**Density, estimated Vickers hardness and Poisson's ratio for a set of crystals that contain phosphorus**

This table contains the density, estimated Vickers hardness and Poisson's ratio of 7 crystals that contain phosphorus. All values were obtained from calculations with PBE in VASP.

```json
[
  {"crystal": "AlB3P4", "structure": "P-43m", "density (g/cm³)": 2.730, "estimated Vickers hardness (GPa)": 15.4, "Poisson's ratio": 0.1880},
  {"crystal": "Ga2InP3", "structure": "P6_3mc", "density (g/cm³)": 4.236, "estimated Vickers hardness (GPa)": 6.2, "Poisson's ratio": 0.2482},
  {"crystal": "Ga4SbAsP2", "structure": "Pmm2", "density (g/cm³)": 4.720, "estimated Vickers hardness (GPa)": 6.2, "Poisson's ratio": 0.2302},
  {"crystal": "AlGa2In2P5", "structure": "R3m", "density (g/cm³)": 3.974, "estimated Vickers hardness (GPa)": 6.0, "Poisson's ratio": 0.2577},
  {"crystal": "Ga2InAs2P", "structure": "Imm2", "density (g/cm³)": 4.906, "estimated Vickers hardness (GPa)": 5.6, "Poisson's ratio": 0.2456},
  {"crystal": "Al3In3Sb2As3P", "structure": "P31m", "density (g/cm³)": 4.568, "estimated Vickers hardness (GPa)": 4.3, "Poisson's ratio": 0.2732},
  {"crystal": "In2AsP", "structure": "R3m", "density (g/cm³)": 4.973, "estimated Vickers hardness (GPa)": 4.2, "Poisson's ratio": 0.2780}
]
```

The estimated Vickers hardness ranges from 4.2 GPa for In2AsP to 15.4 GPa for AlB3P4. On the whole, the estimated Vickers hardness is lower where the Poisson's ratio is higher. Compared with Ga2InAs2P, Ga2InP3 has the higher Poisson's ratio (0.2482 against 0.2456) and nevertheless the higher estimated Vickers hardness (6.2 GPa against 5.6 GPa), contrary to the tendency. Averaged over the 4 crystals that contain arsenic, the estimated Vickers hardness is 5.1 GPa. For the others, the mean is 9.2 GPa.